**Densities of states near the Fermi level for a set of crystals of space group Pmm2 that contain silicon**

Below are calculated values of the densities of states near the Fermi level for 7 crystals of space group Pmm2 that contain silicon. The method is HISS, and the program is the unnamed code. The structures used here come from an earlier relaxation with r2SCAN. The column with the mean atomic mass is not a computed result. It is derived from the formula. These results say nothing about whether each crystal can be made. Some have so far only been described on paper.

```
crystal    DOS within 0.2 eV of the Fermi level (states/eV per atom)  mean atomic mass (u)
Ti2TaWSi4                                                      0.304                    72
Ti2VWSi4                                                       0.369                    55
HfTi2WSi4                                                      0.348                    71
NbV2WSi4                                                       0.367                    61
Ti2NbWSi4                                                      0.365                    61
Ta2NbWSi4                                                      0.319                    94
Ti2WMoSi4                                                      0.364                    61
```

The density of states near the Fermi level ranges from 0.304 states/eV per atom for Ti2TaWSi4 to 0.369 states/eV per atom for Ti2VWSi4. The table shows an inverse link. A higher mean atomic mass mostly comes with a lower density of states near the Fermi level.

The tendency fails for Ta2NbWSi4 and Ti2TaWSi4. Of the two, Ta2NbWSi4 has the higher mean atomic mass, with 94 u against 72 u. But the density of states near the Fermi level of Ta2NbWSi4 is higher: 0.319 states/eV per atom against 0.304 states/eV per atom. Along Ti2VWSi4 0.369 states/eV per atom, Ti2NbWSi4 0.365 states/eV per atom, Ti2TaWSi4 0.304 states/eV per atom, one element is replaced by the next one down its group. Each step lowers the density of states near the Fermi level.